# Comparing effective hole mass and band gap across crystals of space group P-3m1

For 12 crystals of space group P-3m1, we worked out the effective hole mass and band gap. The method was GLLB-SC, and the program was GPAW. The table shows the values. Before these calculations, the structures had been relaxed with a different method, PBE. The mean atomic mass is not a calculated result. It follows from the formula. Calculations of this kind do not tell us if each crystal can be made. Some of these crystals are only known on paper.

```
crystal     hole mass (mₑ)  band gap (eV)  mean atomic mass (u)
Ba2MgF6               2.43          10.65                    46
Y2O3                  1.11           7.51                    45
CsAg3O2               0.98           2.85                    81
Zr2HfO6               0.84           6.32                    51
AlInCu2Se4            0.62           1.45                    73
SrMg2N2               0.61           3.71                    33
Sc2InN3               0.51           1.94                    41
BaSrMg4P4             0.42           2.55                    45
SrZn2N2               0.36           1.39                    49
BaSrMg4As4            0.33           2.39                    62
BaSrMg4Sb4            0.28           1.91                    81
BaSrMg4Bi4            0.16           1.32                   116
```

The largest effective hole mass belongs to Ba2MgF6, with 2.43 mₑ. The smallest effective hole mass belongs to BaSrMg4Bi4, with 0.16 mₑ. The effective hole mass and the band gap tend to rise together. A crystal with a larger effective hole mass usually has a larger band gap too. An exception is AlInCu2Se4. Its effective hole mass is larger than that of BaSrMg4P4, at 0.62 mₑ against 0.42 mₑ. Its band gap is smaller, though, at 1.45 eV against 2.55 eV.